# Table of density, minimum optical phonon frequency and formation energy for crystals that contain nitrogen

We calculated the density, minimum optical phonon frequency and formation energy of 7 crystals that contain nitrogen. The method was PBEsol, and the program was the unnamed code.

```
crystal    structure  density (g/cm³)  min. optical phonon at Γ (cm⁻¹)  formation energy (eV/atom)
AlB3As3N        P3m1            4.620                           -233.3                        0.28
Zr8Mo4CN3      P-3m1            7.746                            -53.7                       -0.60
Al2In4PN5       P3m1            5.637                             38.8                       -0.25
ScTi2N      P6_3/mmc            4.393                             58.6                       -0.97
Hf2NbN          Cmmm           12.011                            116.9                       -0.84
Ta2WN3           P-6           14.742                            138.2                       -0.92
Ti3CN2          C2/m            5.363                            213.6                       -1.62
```

Ti3CN2 has the highest minimum optical phonon frequency in the table, 213.6 cm⁻¹. AlB3As3N has the lowest, -233.3 cm⁻¹. In most cases, a crystal with a higher minimum optical phonon frequency has a lower formation energy. This is a tendency, not a law. Zr8Mo4CN3 and Al2In4PN5 are a counterexample. With 38.8 cm⁻¹ against -53.7 cm⁻¹, Al2In4PN5 has the higher minimum optical phonon frequency. But its formation energy is higher: -0.25 eV/atom, against -0.60 eV/atom for Zr8Mo4CN3.

Imaginary phonon frequencies are written here as negative numbers. If a structure has one, it is not stable in this form.